### How crystals of space group Cmm2 compare in electronic permittivity and transverse speed of sound

For 9 crystals of space group Cmm2, the electronic permittivity and transverse speed of sound were calculated with PBEsol in VASP 6.6.1, and the table gathers the results.

| crystal | electronic relative permittivity | transverse speed of sound (km/s) |
|---|---|---|
| NbAg3Te2S2 | 6.81 | 1.62 |
| HfGe2SnO8 | 4.62 | 3.89 |
| HfSiSn2O8 | 4.43 | 3.94 |
| Si2GeSnO8 | 3.99 | 5.11 |
| Hf2SiGeO8 | 4.54 | 4.03 |
| Zr2GeSnO8 | 4.90 | 4.07 |
| Mg2ZnCdSe2S2 | 5.51 | 2.20 |
| Hf2GeSnO8 | 4.66 | 3.60 |
| Mg3CdSe2S2 | 4.94 | 2.19 |

Crystals with a higher transverse speed of sound tend to have a lower electronic permittivity. One pair that goes against it is Zr2GeSnO8 and HfGe2SnO8. Although Zr2GeSnO8 has the higher transverse speed of sound, 4.07 km/s compared with 3.89 km/s, its electronic permittivity of 4.90 is higher than the 4.62 of HfGe2SnO8.